Calculated values of the surface energy and mean nearest-neighbour distance are reported for 14 films with (001) faces that contain silver. All calculations were performed with UPET at the PET-MAD-S 1.6 level.

```
crystal	crystal structure	film	surface energy (J/m²)	mean nearest-neighbour distance (Å)
LiAgF4(001)	P2_1/c	4.0 Å	0.309	1.876
AgPbAsS3(001)	P2_1/c	10.8 Å	0.255	2.415
BaTiAg2Se4(001)	I222	8.4 Å	0.281	2.569
Ag2Se(001)	P2_12_12_1	15.4 Å	0.408	2.628
Al2CuAg2(001)	Immm	20.4 Å	1.236	2.632
CuAgSn(001)	I4/mmm	6.4 Å	0.493	2.682
AgCl(001)	rock salt	11.2 Å	0.215	2.713
Ag2Pt3(001)	C2/m	13.5 Å	1.336	2.749
LiAg(001)	I4_1/amd	7.5 Å	0.722	2.753
AgAu4(001)	C2/m	6.1 Å	0.994	2.790
TaAg(001)	P4/nmm	12.1 Å	4.503	2.804
Ag2Te(001)	P2_1/c	15.2 Å	0.402	2.806
AlAg8(001)	I4/mmm	6.1 Å	1.050	2.818
AgBr(001)	rock salt	14.2 Å	0.188	2.832
```

The largest mean nearest-neighbour distance is found for AgBr(001) (2.832 Å), the smallest for LiAgF4(001) (1.876 Å). No clear relation between mean nearest-neighbour distance and surface energy is apparent in this set.